The table below lists the transverse speed of sound, maximum zone-centre phonon frequency without LO shift and volume per atom of 8 crystals that contain caesium, all calculated with PBEsol in Quantum ESPRESSO.

| crystal | structure | transverse speed of sound (km/s) | max. phonon at Γ, no LO shift (cm⁻¹) | volume per atom (Å³) |
|---|---|---|---|---|
| CsI | rock salt | 1.07 | 61.85 | 55.61 |
| CsNa2 | P6_3/mmc | 1.21 | 113.69 | 54.08 |
| CsLiTe | P4/nmm | 1.49 | 311.27 | 33.77 |
| Cs2SnBr4Cl2 | I4/mmm | 1.21 | 280.12 | 33.74 |
| CsF | rock salt | 1.49 | 114.87 | 26.25 |
| CsPbF3 | cubic perovskite | 1.72 | 172.74 | 22.21 |
| CsBrO3 | R3m | 1.54 | 777.53 | 19.66 |
| CsCdF3 | cubic perovskite | 2.14 | 374.69 | 17.82 |

The transverse speed of sound ranges from 1.07 km/s for CsI up to 2.14 km/s for CsCdF3. There is a rough trend that the transverse speed of sound is lower where the volume per atom is larger.

The trend breaks for CsLiTe and Cs2SnBr4Cl2. CsLiTe has a volume per atom of 33.77 Å³ and Cs2SnBr4Cl2 one of 33.74 Å³, yet the transverse speed of sound is 1.49 km/s for CsLiTe and 1.21 km/s for Cs2SnBr4Cl2, so higher for CsLiTe. Crystals that contain fluorine (3 of them) have a mean transverse speed of sound of 1.78 km/s, compared with 1.30 km/s for the others.